Calculated formation energy and birefringence of crystals that contain oxygen

All values in the table were calculated with PBEsol using VASP 6.6.1. They cover the formation energy and birefringence of 9 crystals that contain oxygen.

| crystal | structure | formation energy (eV/atom) | birefringence, extraordinary less ordinary index |
|---|---|---|---|
| LiSbO3 | R-3 | −1.78 | −0.1987 |
| ZrHfO4 | P-4m2 | −3.59 | −0.1154 |
| KBe2BO3F2 | R-3c | −2.88 | −0.0916 |
| Zr2TiPb3O9 | P3m1 | −2.51 | −0.0884 |
| BSbO4 | I4_1/amd | −1.79 | −0.0515 |
| BaSr2ZrTi2O9 | P-3m1 | −3.30 | −0.0054 |
| HfSiO4 | F-43m | −3.12 | 0.0000 |
| KCaZrTaO6 | F-43m | −3.03 | 0.0000 |
| Hf2SiPbO8 | I-4m2 | −2.63 | 0.2378 |

Birefringence and formation energy show no consistent trend with respect to each other here. The birefringence ranges from -0.1987 for LiSbO3 to 0.2378 for Hf2SiPbO8.